Computed volume per atom and band gap for a set of crystals that contain oxygen

The following data cover 12 crystals that contain oxygen. For each crystal they give the volume per atom and band gap, calculated with LDA in the unnamed code.

| crystal | structure | volume per atom (Å³) | band gap (eV) |
|---|---|---|---|
| In2CdSiO6 | P-6m2 | 12.2 | 0.0 |
| FeO | I-4m2 | 10.2 | 0.0 |
| CrPdO2 | C2/m | 10.3 | 0.0 |
| Co3Pd2PtO6 | C2/m | 9.8 | 0.0 |
| CrMoO6 | P42_12 | 12.4 | 0.0 |
| Cu2O | Pn-3m | 12.1 | 0.7 |
| SnO2 | P4_2/mnm | 11.9 | 1.2 |
| Sr2ZrTiO6 | P4/mmm | 12.6 | 1.8 |
| Ba2ZrTiO6 | P4mm | 13.3 | 2.4 |
| ScAlGa2O6 | Cm | 10.4 | 3.4 |
| BaSrHf2O6 | Pmc2_1 | 13.6 | 3.6 |
| Sr2HfSnO6 | C2/m | 13.0 | 4.4 |

Crystals that contain strontium number 3 in this table. Their mean band gap is 3.3 eV, compared with 0.9 eV for the others. In most cases, a larger band gap goes with a larger volume per atom.

ScAlGa2O6 runs against this tendency when compared with CrMoO6. Its band gap is larger, with 3.4 eV as opposed to 0.0 eV. Its volume per atom, however, is smaller, with 10.4 Å³ as opposed to 12.4 Å³. The tendency also fails for SnO2 and In2CdSiO6. Of the two, SnO2 has the larger band gap, at 1.2 eV, while In2CdSiO6 has 0.0 eV. The volume per atom of SnO2, at 11.9 Å³, is smaller than that of In2CdSiO6, at 12.2 Å³.